The values in the following table are electron affinity, ionisation energy and minimum direct gap for 6 films that contain tellurium, all computed with PW91 in PySCF. Structural relaxation was done beforehand with r2SCAN.

```
crystal	crystal structure	film	electron affinity (eV)	ionisation energy (eV)	minimum direct gap (eV)
SrTe(001)	–	13 Å, Sr at the surface	2.09	4.15	2.1
SrCaTe2(001)	–	13 Å, Ca at the surface	2.39	4.44	2.1
BaSrTe2(001)	–	13 Å, Ba at the surface	2.12	3.66	1.5
SrSnTe2(001)	–	13 Å, Sn at the surface	3.85	4.48	0.6
Pb4TeSeS2(100)	C2/m	14.1 Å	4.09	5.32	1.4
Cd2HgTeS2(11-20)	P3m1	8.6 Å	4.38	5.58	1.2
```

Of all entries, Cd2HgTeS2(11-20) shows the highest ionisation energy (5.58 eV) and BaSrTe2(001) the lowest (3.66 eV). In most pairs of crystals, the one with the higher ionisation energy also has the larger electron affinity.

SrTe(001) and BaSrTe2(001) go against this tendency. SrTe(001) has the higher ionisation energy (4.15 eV against 3.66 eV), yet its electron affinity is smaller (2.09 eV against 2.12 eV). The ionisation energy hardly separates SrCaTe2(001) (4.44 eV) from SrSnTe2(001) (4.48 eV), while the electron affinity does: 2.39 eV compared with 3.85 eV.